Table of density and formation energy for crystals of space group Fm-3m that contain gallium

For 9 crystals of space group Fm-3m that contain gallium I ran r2SCAN calculations in VASP. The table shows the resulting density and formation energy.

```
crystal    density (g/cm³)  formation energy (eV/atom)
ThGa12                 6.2                       0.026
Ca2GaOsO6              6.2                      -2.212
Al7Ga                  3.4                       0.025
Sr2GaOsO6              7.3                      -2.295
Ca3Ga                  2.6                      -0.119
Ba2TaGaO6              7.9                      -3.050
Li3Ga                  2.4                      -0.218
Ba2GaOsO6              8.1                      -2.264
La2ScGaO6              6.5                      -3.347
```

The density and the formation energy run against each other fairly well: a higher density mostly means a lower formation energy, with some exceptions. One case that doesn't fit is ThGa12 compared with Li3Ga. The density of ThGa12 is 6.2 g/cm³ and that of Li3Ga is 2.4 g/cm³, but the formation energy of ThGa12 (0.026 eV/atom) is higher than the -0.218 eV/atom of Li3Ga. Taking only the 5 crystals that contain oxygen, the average density is 7.2 g/cm³. The remaining crystals average 3.6 g/cm³.